**Films with (111) faces and their work function and net spin moment per atom**

Here we have 11 films with (111) faces, and for each of them the work function and net spin moment per atom as calculated with PBE. The calculations were run in GPAW.

```json
[
  {"crystal": "VAg3(111)", "crystal structure": "Cu3Au type", "film": "7.2 Å", "work function (eV)": 4.29, "net moment per atom (μB)": 0.881},
  {"crystal": "CeB6(111)", "crystal structure": "Pm-3m", "film": "7.1 Å", "work function (eV)": 4.14, "net moment per atom (μB)": 0.075},
  {"crystal": "Co5Rh2(111)", "crystal structure": "–", "film": "14 Å, Rh at the surface", "work function (eV)": 5.16, "net moment per atom (μB)": 1.330},
  {"crystal": "Co(111)", "crystal structure": "Fd-3m", "film": "13.2 Å", "work function (eV)": 5.00, "net moment per atom (μB)": 1.736},
  {"crystal": "Co5Ni2(111)", "crystal structure": "–", "film": "14 Å, Ni at the surface", "work function (eV)": 4.89, "net moment per atom (μB)": 1.373},
  {"crystal": "TiNi2Si3(111)", "crystal structure": "–", "film": "13 Å, Ti at the surface", "work function (eV)": 3.33, "net moment per atom (μB)": 0.046},
  {"crystal": "Fe(111)", "crystal structure": "–", "film": "8 Å, Fe at the surface", "work function (eV)": 3.86, "net moment per atom (μB)": 2.464},
  {"crystal": "Ni(111)", "crystal structure": "–", "film": "10 Å, Ni at the surface", "work function (eV)": 5.06, "net moment per atom (μB)": 0.657},
  {"crystal": "CoPd(111)", "crystal structure": "–", "film": "8 Å, Pd at the surface", "work function (eV)": 5.01, "net moment per atom (μB)": 0.964},
  {"crystal": "Co3Cu(111)", "crystal structure": "Cu3Au type", "film": "6.1 Å", "work function (eV)": 4.96, "net moment per atom (μB)": 1.306},
  {"crystal": "CoPd3(111)", "crystal structure": "Cu3Au type", "film": "8.9 Å", "work function (eV)": 4.98, "net moment per atom (μB)": 0.796}
]
```

The largest work function in the table belongs to Co5Rh2(111), at 5.16 eV, and the smallest to TiNi2Si3(111), at 3.33 eV. Between the net spin moment per atom and the work function there is no clear relation in this table.